Calculated ionisation energy and surface energy of films that contain magnesium

This table covers 10 films that contain magnesium. For each of them it gives the ionisation energy and surface energy. The values come from PBEsol calculations run in Quantum ESPRESSO.

| crystal | crystal structure | film | ionisation energy (eV) | surface energy (J/m²) |
|---|---|---|---|---|
| Mg2As2O7(110) | C2/m | 15.3 Å | 7.607 | 0.558 |
| Mg2SnO4(010) | Pbam | 14.7 Å | 6.741 | 1.056 |
| Mg3ZnSe4(11-20) | R-3m | 3.8 Å | 6.381 | 0.343 |
| Mg2ZnHgSe4(010) | Cm | 10.5 Å | 5.882 | 0.335 |
| MgZn2Te2Se(010) | Imm2 | 4.3 Å | 5.397 | 0.329 |
| Mg3ZnS4(11-20) | R-3m | 7.3 Å | 5.299 | 0.824 |
| MgO(10-10) | P6_3/mmc | 18.1 Å | 5.263 | 1.150 |
| Mg3ZnO4(010) | C2/m | 6.0 Å | 4.834 | 2.035 |
| Mg2ZnCdO4(110) | P4mm | 11.0 Å | 4.668 | 0.621 |
| Mg3P2(111) | Pn-3m | 10.4 Å | 4.360 | 0.457 |

No crystal in the table exceeds the ionisation energy of Mg2As2O7(110), which is 7.607 eV. None falls below that of Mg3P2(111), which is 4.360 eV. A crystal's surface energy gives no clear hint of its ionisation energy in this set.